Formation energy, volume per atom and minimum direct gap across a set of crystals that contain tantalum

Using the unnamed code at the r2SCAN+rVV10 level, we computed the formation energy, volume per atom and minimum direct gap of 10 crystals that contain tantalum. The table collects these results. Unlike the other values, the mean atomic mass needs no calculation beyond the formula. These results do not establish that each crystal can be made. Some of the structures here exist only on paper.

| crystal | structure | formation energy (eV/atom) | volume per atom (Å³) | minimum direct gap (eV) | mean atomic mass (u) |
|---|---|---|---|---|---|
| TaSn2BiO6 | Amm2 | -1.835 | 15.991 | 2.674 | 72 |
| Li2TaNbO6 | R-3 | -2.886 | 10.492 | 3.461 | 38 |
| KNaTaNbO6 | R3 | -2.863 | 12.433 | 2.739 | 43 |
| Ba2TaBiO6 | Fm-3m | -2.821 | 15.777 | 2.943 | 76 |
| LiTaO3 | Cmcm | -2.753 | 13.798 | 4.339 | 47 |
| TaNbAl2Pb4O12 | I4/mmm | -2.446 | 12.128 | 1.451 | 67 |
| Ba2TaBiO6 | Amm2 | -2.704 | 16.589 | 1.080 | 76 |
| LiTaO3 | R3c | -2.981 | 10.401 | 4.406 | 47 |
| NaLiTaNbO6 | R3 | -2.860 | 11.232 | 3.787 | 40 |
| YTaO4 | P2/c | -3.627 | 12.142 | 4.994 | 56 |

The minimum direct gap ranges from 1.080 eV for Ba2TaBiO6 (Amm2) to 4.994 eV for YTaO4. Compare the formation energy with the minimum direct gap: where the first is higher, the second is usually smaller. The tendency does not hold for LiTaO3 (Cmcm) and KNaTaNbO6. The formation energy of LiTaO3 (Cmcm) is higher, -2.753 eV/atom against -2.863 eV/atom, but its minimum direct gap, 4.339 eV, is larger than that of KNaTaNbO6, 2.739 eV. Another case that goes against the trend involves TaSn2BiO6 and Ba2TaBiO6 (Amm2). Although the formation energy of TaSn2BiO6 (-1.835 eV/atom) is higher than that of Ba2TaBiO6 (Amm2) (-2.704 eV/atom), the minimum direct gap of TaSn2BiO6 (2.674 eV) is larger than that of Ba2TaBiO6 (Amm2) (1.080 eV). Compare LiTaO3 (Cmcm) and Ba2TaBiO6 (Amm2). The formation energy hardly differs (-2.753 eV/atom against -2.704 eV/atom), while the minimum direct gap differs clearly (4.339 eV against 1.080 eV).